Listed below are 17 crystals of space group Imm2 together with their maximum zone-centre phonon frequency without LO shift and density, as calculated with MACE-MPA-0 in MACE.

| crystal | max. phonon at Γ, no LO shift (cm⁻¹) | density (g/cm³) |
|---|---|---|
| LaYAl2O6 | 725.45 | 5.785 |
| Al3P2N | 594.16 | 2.594 |
| Zr2VCN2 | 549.84 | 6.621 |
| V4GeSnC4 | 546.30 | 5.240 |
| ZrNb2V2N5 | 528.78 | 7.140 |
| Cd2ReC2 | 524.41 | 7.758 |
| MgCdSn2O4 | 508.86 | 5.116 |
| Zr3MoN2 | 470.65 | 7.207 |
| GeSnPb4C4 | 427.95 | 8.697 |
| HfTiNb2Si8 | 412.46 | 5.828 |
| Rb2La2Sb2O | 386.13 | 5.196 |
| K2La2Sb2O | 335.54 | 4.834 |
| Na2La2Sb2O | 312.47 | 5.033 |
| Al3In2Sb4As | 295.86 | 4.696 |
| LaSmPt2Rh2 | 213.28 | 12.636 |
| BaSrSn2Se6 | 157.30 | 5.228 |
| BaSrAs | 127.91 | 4.579 |

- In this table, the maximum zone-centre phonon frequency without LO shift and the density show no clear relation to each other.
- The 3 crystals that contain aluminium have a mean density of 4.358 g/cm³, the others one of 6.508 g/cm³.
- The density spans a range from 2.594 g/cm³ for Al3P2N to 12.636 g/cm³ for LaSmPt2Rh2.
- Along Na2La2Sb2O 5.033 g/cm³, K2La2Sb2O 4.834 g/cm³, Rb2La2Sb2O 5.196 g/cm³, in which one element descends its group of the periodic table, the density moves up and down rather than in one direction.